For 18 crystals of four elements, the table gives the band gap on the k-point mesh, maximum atomic spin moment and formation energy as calculated in VASP 6.6.1 at the PBE+U level. A gap below 0.1 eV counts as zero.

| crystal | structure | gap on the k-point mesh (eV) | max. spin moment of an atom (μB) | formation energy (eV/atom) |
|---|---|---|---|---|
| Gd3Ga3CoPd2 | P-6 | 0.0 | 7.0 | −0.69 |
| GdAu3PtB | P6/mmm | 0.0 | 7.0 | −0.21 |
| CaCr2P2O10 | Fddd | 0.0 | 2.6 | −2.61 |
| BaEuPbP2 | Cmc2_1 | 0.4 | 6.7 | −0.77 |
| Li2V3TeO8 | P6_3mc | 0.4 | 1.6 | −2.25 |
| Li3Co3AgO6 | P1 | 0.7 | 2.7 | −1.46 |
| SrMn2Al2O7 | C2/c | 0.8 | 3.9 | −2.73 |
| Ba2SrCo2O6 | I4/mmm | 0.9 | 2.9 | −2.31 |
| NaNbV2O8 | Pmmn | 1.4 | 0.0 | −2.53 |
| LiNiGe2O6 | C222 | 1.7 | 2.1 | −1.79 |
| Ba3CaV2O9 | P6_3/mmc | 1.9 | 0.0 | −3.01 |
| Li2VFeF7 | Imm2 | 2.1 | 3.8 | −2.99 |
| NaCoAsO4 | R-3 | 2.2 | 2.7 | −1.78 |
| KCr3Si2O9 | Cmcm | 2.5 | 2.9 | −2.71 |
| Cs2CaV4O12 | P4/mmm | 2.6 | 0.0 | −2.55 |
| Rb2HfFe3F12 | C2/m | 3.1 | 3.8 | −3.15 |
| NaCrCoF6 | P4_2nm | 3.3 | 2.9 | −2.83 |
| SrGd2Sc2O7 | I4/mmm | 3.5 | 6.8 | −3.70 |

Of all entries, GdAu3PtB has the highest formation energy (−0.21 eV/atom) and SrGd2Sc2O7 the lowest formation energy (−3.70 eV/atom). Crystals with a larger band gap on the k-point mesh mostly have a lower formation energy.

NaCoAsO4 and CaCr2P2O10 run counter to this tendency. The band gap on the k-point mesh of NaCoAsO4 (2.2 eV) exceeds that of CaCr2P2O10 (0.0 eV), whereas the formation energy of NaCoAsO4 (−1.78 eV/atom) is higher than that of CaCr2P2O10 (−2.61 eV/atom). The mean formation energy is −2.99 eV/atom among the 3 crystals that contain fluorine and −2.07 eV/atom among the rest.